## Elastic constant C11 and maximum zone-centre phonon frequency without LO shift of crystals of space group Fm-3m

The table covers 10 crystals of space group Fm-3m. Each row gives elastic constant C11 and maximum zone-centre phonon frequency without LO shift as calculated with MACE-MPA-0, using MACE 0.3.16.

```
crystal    C11 (GPa)  max. phonon at Γ, no LO shift (cm⁻¹)
NaSr2ClO6      48.82                                 635.0
Mg2Sc6N        75.15                                 391.1
Cd6Mo         108.56                                 172.1
Ca2LiOsO6     137.46                                 807.2
Sr2MgBiO6     176.87                                 666.8
NiW3          231.99                                 148.2
Ca2AlSbO6     276.55                                 821.0
Sr2ScRuO6     277.95                                 779.4
LiHf2BiO6     328.34                                 875.5
NaNdZr2O6     337.54                                 849.2
```

On the whole, the elastic constant C11 rises with the maximum zone-centre phonon frequency without LO shift: where the maximum zone-centre phonon frequency without LO shift is higher, the elastic constant C11 tends to be higher too. Compare NaSr2ClO6 with NiW3. The maximum zone-centre phonon frequency without LO shift is 635.0 cm⁻¹ for NaSr2ClO6 and 148.2 cm⁻¹ for NiW3. The elastic constant C11 is 48.82 GPa and 231.99 GPa. So NaSr2ClO6 has the higher maximum zone-centre phonon frequency without LO shift and yet the lower elastic constant C11.